This entry collects the Young's modulus and elastic constant C33 of 11 crystals that contain germanium. All values come from PET-OMat-S calculations run in UPET 0.3.1.

| crystal | structure | Young's modulus (GPa) | C33 (GPa) |
|---|---|---|---|
| GePb2 | P-3m1 | 30.21 | 49.0 |
| Zn2AuPtGe2 | R3m | 34.52 | 114.3 |
| Ge3Pb | P6_3mc | 60.01 | 86.8 |
| Ge2SnPb3C2 | P3m1 | 64.11 | 102.0 |
| Ge7Sn5 | R3 | 74.22 | 104.8 |
| Si3Ge4Sn3 | R3m | 86.30 | 114.1 |
| Ge3C | P-3m1 | 109.46 | 181.0 |
| Co3Ni5Si2Ge2 | P3m1 | 141.05 | 317.6 |
| PdWGe | P-62m | 193.47 | 264.4 |
| Mn3CrGe4 | R3 | 205.53 | 236.7 |
| Si4GeC5 | R3m | 405.44 | 502.4 |

At 502.4 GPa, the elastic constant C33 of Si4GeC5 is the highest listed, whereas that of GePb2, at 49.0 GPa, is the lowest. On the whole, the Young's modulus follows the elastic constant C33. Where the elastic constant C33 is higher, the Young's modulus is usually higher too. Not every pair follows it, however. For Zn2AuPtGe2 the elastic constant C33 is 114.3 GPa and for Ge2SnPb3C2 it is 102.0 GPa, so Zn2AuPtGe2 has the higher elastic constant C33, but its Young's modulus of 34.52 GPa is lower than the 64.11 GPa found for Ge2SnPb3C2. A similar exception holds for Co3Ni5Si2Ge2 compared with Mn3CrGe4: with 317.6 GPa against 236.7 GPa, Co3Ni5Si2Ge2 has the higher elastic constant C33, but its Young's modulus is lower, at 141.05 GPa as opposed to 205.53 GPa for Mn3CrGe4. The 3 crystals that contain silicon have a mean elastic constant C33 of 311.4 GPa, while the remaining ones average 142.4 GPa.